**Calculated density, bulk modulus and maximum zone-centre phonon frequency without LO shift of crystals that contain copper**

This table collects PET-OMAD-S results for the density, bulk modulus and maximum zone-centre phonon frequency without LO shift of 11 crystals that contain copper. I performed the calculations with UPET.

| crystal | structure | density (g/cm³) | bulk modulus (GPa) | max. phonon at Γ, no LO shift (cm⁻¹) |
|---|---|---|---|---|
| TiAl8CuRh2 | Cmmm | 4.29 | 107 | 450.59 |
| TaAl7CuW2 | Cm | 8.15 | 148 | 382.70 |
| TiNbCu6 | Pmm2 | 8.54 | 155 | 268.13 |
| Cu2AgIr | P3m1 | 13.13 | 183 | 244.62 |
| Cu3Pd | Cu3Au type | 10.10 | 165 | 244.31 |
| ZnCu6Ge | P-6m2 | 9.00 | 134 | 241.36 |
| Cu3Ag2Pt | Cm | 12.01 | 155 | 232.35 |
| TaCu3Te4 | P-43m | 7.25 | 32 | 219.68 |
| KCu2Se2 | I4/mmm | 5.22 | 38 | 198.70 |
| Cu3Ag3Sn2 | Pm | 9.74 | 103 | 190.74 |
| InCuTe2 | C2/m | 7.53 | 62 | 137.75 |

Cu2AgIr shows the highest bulk modulus in the table, 183 GPa, while TaCu3Te4 shows the lowest, 32 GPa. I observe a tendency for the bulk modulus to increase along with the density, with some exceptions. Compare Cu3Ag3Sn2 and TaAl7CuW2. The density of Cu3Ag3Sn2 is higher (9.74 g/cm³ against 8.15 g/cm³), but its bulk modulus is lower (103 GPa against 148 GPa), contrary to the tendency.